Below are net spin moments per atom of 14 crystals that contain boron. None of the values is measured. They were computed in Quantum ESPRESSO with r2SCAN. Structure relaxation used a different method: PBEsol. The formula determines the mean atomic mass. No calculation was involved.

| crystal | structure | mean atomic mass (u) | net moment per atom (μB) |
|---|---|---|---|
| FeWMoB2 | Cmmm | 71.5 | 0.50 |
| FePtB2 | Amm2 | 68.1 | 0.46 |
| YFe2B2 | I4/mmm | 44.4 | 0.42 |
| FeMoB2 | Pmc2_1 | 43.4 | 0.58 |
| Co2B | I4/mcm | 42.9 | 0.90 |
| CoNi3B2 | Fmm2 | 42.8 | 0.26 |
| FeNi3B2 | Fmm2 | 42.3 | 0.50 |
| FeNiB2 | Amm2 | 34.0 | 0.39 |
| FeNiB2 | P2_1/c | 34.0 | 0.39 |
| MnCoB2 | Pmn2_1 | 33.9 | 0.55 |
| FeB | Pnma | 33.3 | 1.04 |
| CrFeB2 | Pmc2_1 | 32.4 | 0.95 |
| MnB2 | P6/mmm | 25.5 | 0.00 |
| Mg2CrB6 | P6/mmm | 18.4 | 0.25 |

The net spin moment per atom spans from 0.00 μB for MnB2 to 1.04 μB for FeB. There is no clear pattern between the net spin moment per atom and the mean atomic mass in this data.